UPET 0.3.1 calculations with PET-OMat-S gave the bulk modulus and lattice parameter a of the 14 crystals of space group Pm-3m that contain oxygen tabulated below.

```
crystal  bulk modulus (GPa)   a (Å)
NbO                     241  4.2620
TiO                     213  4.0719
FeNi3O4                 186  4.2711
MgZn3O4                 157  4.3211
CdCu3O4                 157  4.4223
Mg3ZnO4                 151  4.2783
Fe3NiO4                 148  4.3581
SrCo3O4                 131  4.5937
MnCd3O4                 128  4.7243
Ca3TaO4                 121  4.6983
SbO                     108  4.6678
SrEu3O4                  97  5.1142
CdSn3O4                  90  5.0378
Ba3SrO4                  69  5.5305
```

Where the lattice parameter a is larger, the bulk modulus is mostly lower. Against this, MnCd3O4 has a larger lattice parameter a than SbO (4.7243 Å against 4.6678 Å) but a higher bulk modulus (128 GPa against 108 GPa). Of the crystals, 3 contain strontium. Their mean bulk modulus is 99 GPa, against 155 GPa for the rest. NbO has the highest bulk modulus in the table (241 GPa), Ba3SrO4 the lowest bulk modulus (69 GPa). The lattice parameter a of NbO (4.2620 Å) nearly matches that of Mg3ZnO4 (4.2783 Å), while the bulk modulus differs clearly, 241 GPa against 151 GPa.